We calculated the band gap, volume per atom and density of 8 crystals of the WC type using PBE as implemented in the unnamed plane-wave code, and the results are collected in the following table. Unlike the other columns, the mean atomic mass was obtained from the formula rather than from the calculations.

```
crystal,band gap (eV),mean atomic mass (u),volume per atom (Å³),density (g/cm³)
MgO,3.0,20.15,10.0,3.34
CaO,3.3,28.04,14.1,3.29
SrO,2.8,51.81,17.3,4.96
InOs,0.0,152.52,17.4,14.57
WTe,0.0,155.72,19.7,13.13
BaHf,0.0,157.91,31.3,8.38
EuBi,0.0,180.47,36.1,8.31
CsCu,1.2,98.23,50.6,3.23
```

The band gap shows no monotonic trend along the series MgO 3.0 eV, CaO 3.3 eV, SrO 2.8 eV, where only one element changes, moving down its group. The band gap tends to decrease as the mean atomic mass increases, so that crystals whose mean atomic mass is higher mostly show a smaller band gap. For CaO and MgO the tendency does not hold. With 28.04 u, the mean atomic mass of CaO is higher than the 20.15 u of MgO, yet its band gap, 3.3 eV, is larger than 3.0 eV. Averaged over the 3 crystals that contain oxygen, the band gap is 3.0 eV, compared with 0.2 eV for the others.